The table lists the electron affinity, band gap, surface energy and ionisation energy of 8 films that contain scandium, calculated with PBE in CP2K 2026.2.

```
crystal           crystal structure    film  electron affinity (eV)  band gap (eV)  surface energy (J/m²)  ionisation energy (eV)
Sc5InN6(100)                   C2/m  20.5 Å                    3.60            0.3                  1.206                    3.88
ScInCu2O4(11-20)              P-3m1   5.0 Å                    4.04            0.3                  0.940                    4.37
YScN2(110)                   P4/mmm   4.7 Å                    2.42            0.4                  0.898                    2.82
YSc2Al2N5(100)                 C2/m  13.8 Å                    4.80            0.5                  2.677                    5.29
ScAlIn2N4(010)                   Cm   5.2 Å                    3.94            0.7                  1.401                    4.66
Sc3InN4(010)                 P2_1/m   6.5 Å                    3.15            1.0                  2.111                    4.12
Sc2SeC(11-20)                   R3m  11.4 Å                    2.45            1.1                  0.119                    3.53
ScTaO4(100)                    Cmmm  13.4 Å                    5.67            1.1                  1.611                    6.77
```

Of all the crystals listed, ScTaO4(100) has the highest ionisation energy (6.77 eV) and YScN2(110) the lowest (2.82 eV). On the whole, the electron affinity is larger where the ionisation energy is higher. ScAlIn2N4(010) goes against this tendency. Its ionisation energy is higher than that of ScInCu2O4(11-20) (4.66 eV against 4.37 eV), yet its electron affinity, 3.94 eV, is smaller than the 4.04 eV of ScInCu2O4(11-20).